### Computed work function and surface energy for a set of films that contain titanium

This entry collects the work function and surface energy of 7 films that contain titanium. The values are results of r2SCAN calculations performed with VASP 6.6.1.

| crystal | crystal structure | film | work function (eV) | surface energy (J/m²) |
|---|---|---|---|---|
| TiAlCoRu(110) | F-43m | 6.3 Å | 4.508 | 2.7 |
| Ti2GaPt2Sb(110) | I-42d | 6.4 Å | 4.260 | 1.8 |
| Ti2GaC(11-20) | P6_3/mmc | 4.6 Å | 3.668 | 2.5 |
| Ti2CN(11-20) | R-3m | 7.5 Å | 3.578 | 3.4 |
| Ti4CO(110) | I4_1md | 4.9 Å | 3.339 | 2.7 |
| ZrHfTiN3(11-20) | P3m1 | 4.7 Å | 3.153 | 3.0 |
| ZrTiN(100) | Pmn2_1 | 6.3 Å | 3.025 | 2.4 |

The surface energy and the work function do not appear to be related in any systematic way here. Of the crystals in the table, TiAlCoRu(110) has the largest work function, at 4.508 eV, and ZrTiN(100) the smallest, at 3.025 eV. Taking separately the 3 crystals that contain nitrogen, one obtains a mean work function of 3.252 eV. The remaining crystals give 3.944 eV.